### Table of degree of spin polarisation near the Fermi level, maximum atomic spin moment and density of states near the Fermi level for crystals with the half-Heusler structure

The table below lists the degree of spin polarisation near the Fermi level, maximum atomic spin moment and density of states near the Fermi level of 6 crystals with the half-Heusler structure, which we calculate with revPBE in FLEUR. A relaxation with PBE provides the crystal structures for these calculations.

| crystal | degree of spin polarisation (%) | max. spin moment of an atom (μB) | DOS within 0.2 eV of the Fermi level (states/eV per atom) |
|---|---|---|---|
| MnPdSb | 45.63 | 3.92 | 0.3 |
| MnPtSb | 60.55 | 3.86 | 0.3 |
| MnNiSb | 93.14 | 3.67 | 0.3 |
| ErPtBi | 94.06 | 2.54 | 5.9 |
| CoNiSi | 64.94 | 1.26 | 1.5 |
| MnCoSb | 84.37 | 3.22 | 0.6 |

As a rule, where the density of states near the Fermi level is higher, the maximum atomic spin moment is smaller. The tendency does not hold for ErPtBi and CoNiSi. With 5.9 states/eV per atom against 1.5 states/eV per atom, ErPtBi has the higher density of states near the Fermi level, yet its maximum atomic spin moment (2.54 μB) is larger than that of CoNiSi (1.26 μB). We see no steady trend of the maximum atomic spin moment in the series MnNiSb 3.67 μB, MnPdSb 3.92 μB, MnPtSb 3.86 μB, although only one element moves down its group.